# Comparing minimum direct gap and electron affinity across films with (110) faces

The table lists the minimum direct gap and electron affinity of 8 films with (110) faces. We calculate all values with HSE06+D3(BJ) in VASP 6.6.1. We first relax all structures with r2SCAN and then carry out the calculations on them.

| crystal | crystal structure | film | minimum direct gap (eV) | electron affinity (eV) |
|---|---|---|---|---|
| Li2ClF(110) | P4/mmm | 11.8 Å | 7.7 | 1.0 |
| MgO(110) | zinc blende | 11.4 Å | 4.6 | 2.2 |
| CdGeAs2(110) | I-42d | 8.4 Å | 1.4 | 4.1 |
| Ca2AuN(110) | Cmcm | 10.3 Å | 0.4 | 2.4 |
| LiGe2N3(110) | Cmc2_1 | 9.6 Å | 3.9 | 2.7 |
| CdO(110) | zinc blende | 5.4 Å | 1.9 | 4.4 |
| InAs(110) | zinc blende | 8.6 Å | 1.5 | 3.8 |
| RbKIBr(110) | P4/mmm | 10.4 Å | 5.1 | 1.4 |

The largest electron affinity we find is that of CdO(110), 4.4 eV, and the smallest electron affinity is that of Li2ClF(110), 1.0 eV. As a rule, the table shows a smaller electron affinity for crystals whose minimum direct gap is larger. The trend breaks for CdO(110) and Ca2AuN(110). Although the minimum direct gap of CdO(110) is larger (1.9 eV, compared with 0.4 eV for Ca2AuN(110)), the electron affinity of CdO(110) is larger (4.4 eV, compared with 2.4 eV).